## Calculated electron affinity and minimum direct gap of films with (11-20) faces

This table contains 9 films with (11-20) faces and their electron affinity and minimum direct gap, each calculated with PBEsol in VASP 6.6.1.

```
crystal               crystal structure                   film  electron affinity (eV)  minimum direct gap (eV)
LiSbTe2(11-20)                    P-3m1                  8.5 Å                   4.126                     0.64
In2SbAs(11-20)                     P3m1                  8.9 Å                   3.964                     0.96
Ga2InBiSb2(11-20)                  P3m1                  4.5 Å                   3.827                     1.18
AlBPN(11-20)                        R3m                  7.9 Å                   4.281                     1.29
AlIn2Sb3(11-20)                    P3m1                  4.5 Å                   3.769                     1.32
CdHg4S5(11-20)                      R3m                  4.1 Å                   4.214                     1.36
Al4PN3(11-20)                      P3m1                  6.5 Å                   3.493                     1.42
Zn2TeS(11-20)                      P3m1                  8.1 Å                   3.498                     1.99
K3Ca3C3S2O7F3(11-20)                  –  8 Å, S at the surface                   2.087                     3.48
```

The electron affinity is mostly smaller where the minimum direct gap is larger, though not in every case. The tendency does not hold for CdHg4S5(11-20) and Ga2InBiSb2(11-20). Although CdHg4S5(11-20) has the larger minimum direct gap, 1.36 eV compared with 1.18 eV, its electron affinity of 4.214 eV is larger than the 3.827 eV of Ga2InBiSb2(11-20). The largest electron affinity in the table belongs to AlBPN(11-20), at 4.281 eV. The smallest electron affinity belongs to K3Ca3C3S2O7F3(11-20), at 2.087 eV.